# Calculated minimum direct gaps of crystals of three elements

The table below lists the minimum direct gaps of 11 crystals of three elements, calculated with LDA in GPAW. Prior to these calculations, the crystal structures were relaxed with PBEsol. Whereas the other quantities were calculated, the mean atomic mass is fixed by the chemical formula.

<table>
<tr><th>crystal</th><th>structure</th><th>minimum direct gap (eV)</th><th>mean atomic mass (u)</th></tr>
<tr><td>Al2GaP3</td><td>C222</td><td>1.498</td><td>36.10</td></tr>
<tr><td>Ga5InN6</td><td>P31m</td><td>1.520</td><td>45.62</td></tr>
<tr><td>Si3GeO8</td><td>P-4</td><td>5.056</td><td>23.74</td></tr>
<tr><td>GaAgO2</td><td>R3m</td><td>1.121</td><td>52.40</td></tr>
<tr><td>ScGaO3</td><td>Cm</td><td>2.834</td><td>32.54</td></tr>
<tr><td>Rb2HgO2</td><td>I4/mmm</td><td>2.057</td><td>80.70</td></tr>
<tr><td>ScAl3O6</td><td>R3</td><td>5.175</td><td>22.19</td></tr>
<tr><td>LaAlO3</td><td>cubic perovskite</td><td>3.535</td><td>42.78</td></tr>
<tr><td>HfSi2O6</td><td>C222</td><td>5.004</td><td>36.74</td></tr>
<tr><td>ZrSn3S8</td><td>R-3m</td><td>0.486</td><td>58.65</td></tr>
<tr><td>ZrTiO4</td><td>Pmma</td><td>2.171</td><td>33.85</td></tr>
</table>

As a general tendency, rather than a rule, the crystals with a higher mean atomic mass are those with a smaller minimum direct gap. Compared with Al2GaP3, Rb2HgO2 has the higher mean atomic mass (80.70 u against 36.10 u) and nevertheless the larger minimum direct gap (2.057 eV against 1.498 eV), contrary to the tendency.

Of the crystals in the table, ScAl3O6 has the largest minimum direct gap (5.175 eV) and ZrSn3S8 the smallest (0.486 eV). Averaged over the 8 crystals that contain oxygen, the minimum direct gap is 3.369 eV. For the others, the mean is 1.168 eV. Although the mean atomic mass of Al2GaP3 (36.10 u) is close to that of HfSi2O6 (36.74 u), the two differ markedly in minimum direct gap, with 1.498 eV and 5.004 eV.